Films with (001) faces that contain selenium: calculated work function, surface energy and density of states near the Fermi level

The table below lists the calculated work function, surface energy and density of states near the Fermi level of 11 films with (001) faces that contain selenium. All values were obtained with PBEsol in Quantum ESPRESSO 7.5.

```
crystal        crystal structure    film  work function (eV)  surface energy (J/m²)  DOS within 0.2 eV of the Fermi level (states/eV per atom)
YSe(001)               rock salt  17.1 Å                 2.7                    0.5                                                        0.5
ScSe(001)              rock salt  21.6 Å                 3.2                    0.4                                                        0.6
Ta4GaSe8(001)              F-43m   5.2 Å                 4.7                    0.5                                                        0.7
NaNiSe2(001)                C2/c   7.3 Å                 4.7                    0.5                                                        0.7
PdSbSe(001)                P2_13   9.5 Å                 4.7                    0.6                                                        0.4
MnSe2(001)                  Pa-3  11.6 Å                 4.8                    0.7                                                        0.7
Pd4Se(001)               P-42_1c  11.3 Å                 4.8                    1.4                                                        0.6
CuSe2(001)                  Pa-3  12.1 Å                 5.0                    0.3                                                        0.6
PdSe2(001)                  Pa-3   6.3 Å                 5.0                    0.3                                                        0.3
Ni3Se4(001)                 C2/m  15.8 Å                 5.2                    1.0                                                        0.6
CsSeO4(001)             I4_1/amd  14.6 Å                 7.4                    0.1                                                        1.3
```

The largest work function in the table belongs to CsSeO4(001) (7.4 eV), and the smallest belongs to YSe(001) (2.7 eV). Sorting the crystals by work function brings no visible order to their density of states near the Fermi level.